## Computed maximum gap near the Fermi level, change in volume per atom and distance to the site's neighbours, phosphorus-doped crystals

Below are the maximum gap near the Fermi level, change in volume per atom and distance to the site's neighbours for 9 phosphorus-doped crystals. All values are my own calculations, done with HSE06 in VASP.

```
crystal,crystal structure,defect,max. gap near the Fermi level (eV),change in volume (%),mean distance to neighbours (Å)
Zr3GeO8,I-42m,"P-doped, cell of 24 atoms",1.64,9.1,2.5310
Li3NbO4,I-43m,"P-doped, cell of 32 atoms",1.84,7.1,2.4407
In2O3,R-3c,"P-doped, cell of 30 atoms",0.82,5.1,2.5714
Mg3BN3,P6_3/mmc,"P-doped, cell of 56 atoms",1.70,3.6,2.3157
Al2O3,R-3c,"P-doped, cell of 40 atoms",4.86,2.2,2.0836
GeN2,Pa-3,"P-doped, cell of 24 atoms",2.31,0.2,1.9848
PbTe,rock salt,"P-doped, cell of 32 atoms",1.29,-0.1,3.1196
InAgSe2,I-42d,"P-doped, cell of 40 atoms",0.79,-0.9,2.4750
Mg8SiGe3,Pm-3m,"P-doped, cell of 24 atoms",0.29,-1.4,2.7746
```

I get the largest maximum gap near the Fermi level for P-doped Al2O3, at 4.86 eV, and the smallest maximum gap near the Fermi level for P-doped Mg8SiGe3, at 0.29 eV. On the whole, the maximum gap near the Fermi level is smaller where the distance to the site's neighbours is larger. I note P-doped PbTe against P-doped InAgSe2 as an exception: the distance to the site's neighbours is 3.1196 Å vs. 2.4750 Å, so the distance to the site's neighbours of P-doped PbTe is larger, while its maximum gap near the Fermi level, 1.29 eV, is larger than the 0.79 eV I get for P-doped InAgSe2.